Computed distance to the site's neighbours and change in volume per atom, point defects in crystals that contain palladium

We calculate the distance to the site's neighbours and change in volume per atom of 12 point defects in crystals that contain palladium with LAK, using VASP, and collect the results in the table below.

| crystal | crystal structure | defect | mean distance to neighbours (Å) | change in volume (%) |
|---|---|---|---|---|
| Pd4Si3Ge | Pm | 16.7% Sb, −3% biaxial strain in the (010) plane | 2.76 | 4.46 |
| PdS | P4_2/m | 12.5% Au | 2.41 | 1.56 |
| PdPtIr2Si4 | Pm | 25% In | 2.80 | 10.56 |
| PdPt3Si3Ge | Pm | 16.7% As, +1.5% biaxial strain in the (100) plane | 2.70 | 1.86 |
| FeNiPdPt | Pmmm | 25% Ge | 2.77 | 1.85 |
| HfTaPd2Si4 | Pm | 25% Pt, −1% biaxial strain in the (100) plane | 2.62 | 0.06 |
| CaPd2 | cubic Laves | Cd-doped, cell of 24 atoms | 2.78 | 2.05 |
| NiPdSiGe | Pmm2 | 25% Cu | 2.69 | 1.25 |
| PdPt3Si4 | Pmc2_1 | 16.7% Ga | 2.74 | 1.47 |
| PdPtSi2 | Pmn2_1 | 25% Ga | 2.66 | 1.76 |
| Co3PdSi4 | R3 | 25% Ga | 2.66 | 3.42 |
| PdIr2W | P-6m2 | Pt-doped, +0.75% biaxial strain in the (0001) plane, cell of 36 atoms | 2.84 | -0.01 |

The table places PdPtIr2Si4 with 25% In at one end of the change in volume per atom range, with 10.56 %, and Pt-doped PdIr2W at the other, with -0.01 %. Across the table, change in volume per atom and distance to the site's neighbours vary without a clear pattern between them.